The following table covers 11 films that contain rubidium. Their surface energy, ionisation energy and band gap are not measured values but results of PBE calculations that I carried out with VASP.

\begin{tabular}{lrrrrr}
\hline
crystal & crystal structure & film & surface energy (J/m²) & ionisation energy (eV) & band gap (eV) \\
\hline
RbAsF6(11-20) & R-3 & 11.7 Å & 0.07 & 9.359 & 4.9 \\
RbLaCl4(11-20) & R-3m & 5.1 Å & 0.07 & 7.011 & 4.4 \\
Rb2TiCl6(111) & Fm-3m & 17.7 Å & 0.06 & 6.705 & 2.2 \\
RbKIBr(110) & P4/mmm & 14.1 Å & 0.09 & 5.772 & 4.0 \\
RbF(001) & rock salt & 8.6 Å & 0.15 & 5.688 & 4.8 \\
Cs4RbF5(010) & C2/m & 8.5 Å & 0.23 & 5.128 & 4.3 \\
CsRbGa2S4(100) & C2 & 10.6 Å & 0.18 & 5.075 & 2.5 \\
RbLuSO(11-20) & R3m & 7.4 Å & 0.20 & 4.254 & 2.4 \\
CsRbLu2Se4(010) & C2/m & 6.3 Å & 0.51 & 3.892 & 1.5 \\
Rb2PdC2(11-20) & P-3m1 & 10.9 Å & 0.28 & 2.334 & 1.0 \\
Rb4AuIrC4(11-20) & P-3m1 & 11.0 Å & 0.26 & 1.862 & 0.5 \\
\hline
\end{tabular}

Of the crystals in the table, CsRbLu2Se4(010) has the highest surface energy (0.51 J/m²) and Rb2TiCl6(111) the lowest (0.06 J/m²). Crystals with a higher surface energy mostly have a lower ionisation energy.

CsRbLu2Se4(010) does not fit this tendency: its surface energy is higher than that of Rb4AuIrC4(11-20) (0.51 J/m² against 0.26 J/m²), yet its ionisation energy is higher (3.892 eV against 1.862 eV). Taking the 3 crystals that contain caesium as a group, I obtain a mean surface energy of 0.31 J/m², against 0.15 J/m² for all other entries.